The table lists the formation energy, effective electron mass and minimum direct gap of 6 crystals of space group Cmcm. We calculate all values with PBE in VASP 6.6.1.

```
crystal   formation energy (eV/atom)  electron mass (mₑ)  minimum direct gap (eV)
CsInCl2                      -1.3803                 0.9                      2.0
CuBF4                        -2.1902                 0.8                      2.1
SrHfO3                       -3.4044                 0.6                      4.0
NaHO                         -1.3294                 0.5                      2.8
SrCuBiO3                     -1.3703                 0.4                      1.4
CsCuCl2                      -1.2065                 0.4                      1.9
```

The formation energy and the effective electron mass run in opposite directions: where the formation energy is higher, the effective electron mass is usually smaller. The trend does not hold for CsInCl2 and SrHfO3. Although the formation energy of CsInCl2 is higher (-1.3803 eV/atom against -3.4044 eV/atom), its effective electron mass is larger (0.9 mₑ against 0.6 mₑ). Of all entries, CsCuCl2 shows the highest formation energy, at -1.2065 eV/atom, while SrHfO3 shows the lowest formation energy, at -3.4044 eV/atom.